## Gap between filled and empty levels, defect formation energy and maximum shift of a host atom for a set of point defects in crystals that contain hafnium

Here we consider 7 point defects in crystals that contain hafnium and report their gap between filled and empty levels, defect formation energy and maximum shift of a host atom, which were calculated at the r2SCAN+D3(BJ)-ATM level with the unnamed plane-wave code.

\begin{tabular}{lrrrrr}
\hline
crystal & crystal structure & defect & gap between filled and empty levels (eV) & defect formation energy (eV) & max. shift of a host atom (Å) \\
\hline
ThHf2O6 & P-31m & O vacancy, cell of 26 atoms & 1.430 & 7.2 & 0.07 \\
Zr2HfTiSi4O16 & C2 & Si vacancy (site 1 of 3), cell of 23 atoms & 1.328 & 13.8 & 0.21 \\
Zr2HfTiO8 & I-4 & Hf vacancy, cell of 47 atoms & 1.003 & 17.4 & 0.24 \\
HfPtSi & half-Heusler & Pt vacancy, cell of 23 atoms & 0.753 & 3.3 & 0.28 \\
ZrHf2TiO8 & P-42m & Hf vacancy, cell of 47 atoms & 0.045 & 17.8 & 0.35 \\
Hf2SeS3 & P3m1 & S interstitial, cell of 25 atoms & 1.034 & 1.3 & 1.04 \\
Hf5Se9S & P3m1 & O interstitial, cell of 46 atoms & 0.475 & -1.6 & 2.59 \\
\hline
\end{tabular}

Crystals with a larger maximum shift of a host atom tend to have a smaller gap between filled and empty levels. Among the departures from this tendency is the S interstitial in Hf2SeS3. Its maximum shift of a host atom of 1.04 Å exceeds the 0.28 Å of the Pt vacancy in HfPtSi, whereas its gap between filled and empty levels (1.034 eV) is larger than the 0.753 eV found for the Pt vacancy in HfPtSi. Among these crystals, the O interstitial in Hf5Se9S has the largest maximum shift of a host atom, at 2.59 Å, while the O vacancy in ThHf2O6 has the smallest, at 0.07 Å. Throughout, the defects are neutral, and the energies assume that atoms are exchanged with the pure elements.